The following table collects the calculated ionisation energy, band gap and electron affinity of 8 films with (10-10) faces that contain nitrogen. The calculations were carried out in VASP at the PBEsol level. The geometries on which these values rest were obtained by relaxation with PBE.

| crystal | crystal structure | film | ionisation energy (eV) | band gap (eV) | electron affinity (eV) |
|---|---|---|---|---|---|
| BN(10-10) | wurtzite | 13.3 Å | 6.50 | 3.77 | 2.728 |
| ScAl2N3(10-10) | P-3m1 | 9.1 Å | 4.17 | 1.39 | 2.773 |
| AlN(10-10) | wurtzite | 8.1 Å | 5.68 | 2.50 | 3.183 |
| Sc2AlN3(10-10) | P-3m1 | 8.1 Å | 3.97 | 0.76 | 3.209 |
| Sc2GaN3(10-10) | P-3m1 | 8.2 Å | 4.30 | 0.78 | 3.512 |
| B6As2PN3(10-10) | P31m | 13.4 Å | 4.28 | 0.25 | 4.033 |
| GaN(10-10) | wurtzite | 11.2 Å | 5.75 | 1.44 | 4.309 |
| InN(10-10) | wurtzite | 15.5 Å | 5.22 | 0.16 | 5.066 |

The band gap ranges from 0.16 eV for InN(10-10) to 3.77 eV for BN(10-10). Crystals with a larger electron affinity tend to have a smaller band gap.

A counterexample is provided by GaN(10-10) and Sc2AlN3(10-10). The electron affinity is 4.309 eV for GaN(10-10) and 3.209 eV for Sc2AlN3(10-10), so that of GaN(10-10) is larger. The band gap is 1.44 eV for GaN(10-10) and 0.76 eV for Sc2AlN3(10-10), so that of GaN(10-10) is larger. For AlN(10-10) and Sc2AlN3(10-10), nearly equal values of electron affinity (3.183 eV, 3.209 eV) are accompanied by clearly different values of band gap (2.50 eV, 0.76 eV).